### Computed defect formation energy, maximum atomic spin moment and maximum shift of a host atom for a set of point defects in crystals that contain indium

The following table reports calculated defect formation energy, maximum atomic spin moment and maximum shift of a host atom for 6 point defects in crystals that contain indium. The calculations were made with PBE, and the unnamed code was used throughout.

```
crystal	crystal structure	defect	defect formation energy (eV)	max. spin moment of an atom (μB)	max. shift of a host atom (Å)
AlIn3P3N	Amm2	In vacancy (next to 1 N), cell of 31 atoms	3.93	0.387	0.76
ScInO3	R32	In vacancy, cell of 39 atoms	7.78	0.477	0.29
In5BN6	Cm	N interstitial, cell of 37 atoms	2.10	0.252	0.80
MnIn2FeO6	P-6m2	O vacancy (next to 3 Fe), cell of 29 atoms	2.80	3.149	0.20
ZnIn2Se4	I-4	In vacancy (site 2 of 2), −1% biaxial strain in the (001) plane, cell of 34 atoms	3.18	0.126	0.88
InAlN2	P3m1	N interstitial, +1.5% biaxial strain in the (0001) plane, cell of 37 atoms	2.85	0.263	0.71
```

Taken as a whole, the table shows a smaller maximum atomic spin moment for crystals whose maximum shift of a host atom is larger. An exception is found in the In vacancy in AlIn3P3N and the N interstitial in InAlN2. The maximum shift of a host atom of the In vacancy in AlIn3P3N is larger (0.76 Å against 0.71 Å), but its maximum atomic spin moment, at 0.387 μB, is larger than that of the N interstitial in InAlN2, at 0.263 μB. Of the crystals in the table, the In vacancy in ZnIn2Se4 has the largest maximum shift of a host atom, at 0.88 Å, and the O vacancy in MnIn2FeO6 the smallest, at 0.20 Å. The mean maximum shift of a host atom is 0.76 Å for the 3 crystals that contain nitrogen, as against 0.46 Å for the rest of the table.

Only neutral defects are treated, and the pure elements serve as the reservoirs with which atoms are exchanged.